We consider 11 crystals of three elements. Their Debye temperature and Poisson's ratio were calculated at the PBEsol level with VASP 6.6.1 and are listed in the table. The mean atomic mass in the table is not a result of the calculations but follows directly from the formula.

| crystal | structure | mean atomic mass (u) | elastic Debye temperature (K) | Poisson's ratio |
|---|---|---|---|---|
| Sc3InN4 | I4/mmm | 38.21 | 732.56 | 0.222 |
| CaFe2As2 | I4/mmm | 60.32 | 427.33 | 0.235 |
| TiSnS4 | Imma | 49.14 | 308.19 | 0.247 |
| AlGa3P4 | P-43m | 45.01 | 450.55 | 0.251 |
| Cs3Br2Cl | P-3m1 | 99.00 | 145.12 | 0.260 |
| Cs2MoCl6 | Fm-3m | 63.83 | 134.38 | 0.295 |
| Sc3BiO6 | R3 | 43.98 | 490.24 | 0.310 |
| Cs2GeF6 | Fm-3m | 50.27 | 156.12 | 0.333 |
| Ti2Al3Co | P4mm | 39.27 | 436.96 | 0.340 |
| AgAuS | Cmcm | 112.30 | 146.53 | 0.349 |
| Mg6Te5Se | Cm | 71.90 | 190.75 | 0.355 |

The values of the Debye temperature span a range between Cs2MoCl6, at 134.38 K, and Sc3InN4, at 732.56 K. Crystals with a higher Debye temperature tend to have a lower mean atomic mass, although the trend is not strict. An example that departs from the trend is AgAuS. Its Debye temperature of 146.53 K lies above the 134.38 K of Cs2MoCl6, yet its mean atomic mass is higher: 112.30 u against 63.83 u. A mean Debye temperature of 145.21 K is found for the 3 crystals that contain caesium, compared with 397.89 K for the rest.